Listed below are 9 crystals of space group P3m1 with their elastic constant C11 and transverse speed of sound. These are calculated values, obtained with SevenNet-0 in SevenNet.

\begin{tabular}{lrr}
\hline
crystal & C11 (GPa) & transverse speed of sound (km/s) \\
\hline
TaNbC & 338.77 & 2.434 \\
Li6Ga5Cd & 45.50 & 1.016 \\
CuAgCl2 & 47.61 & 1.267 \\
CoNiRh & 370.91 & 2.677 \\
EuSnAsN & 48.60 & 0.893 \\
Zn5PbSe6 & 75.63 & 1.600 \\
ZnCd3Te2Se2 & 52.69 & 1.442 \\
LaY & 36.81 & 0.928 \\
Ti2Si3C5 & 322.57 & 4.145 \\
\hline
\end{tabular}

The elastic constant C11 ranges from 36.81 GPa for LaY to 370.91 GPa for CoNiRh. The transverse speed of sound and the elastic constant C11 tend to rise together: crystals with a higher transverse speed of sound mostly show a higher elastic constant C11. For Li6Ga5Cd and EuSnAsN the tendency is reversed. The transverse speed of sound is 1.016 km/s for Li6Ga5Cd and 0.893 km/s for EuSnAsN, while the elastic constant C11 is 45.50 GPa and 48.60 GPa, so that the elastic constant C11 of Li6Ga5Cd is lower despite its higher transverse speed of sound.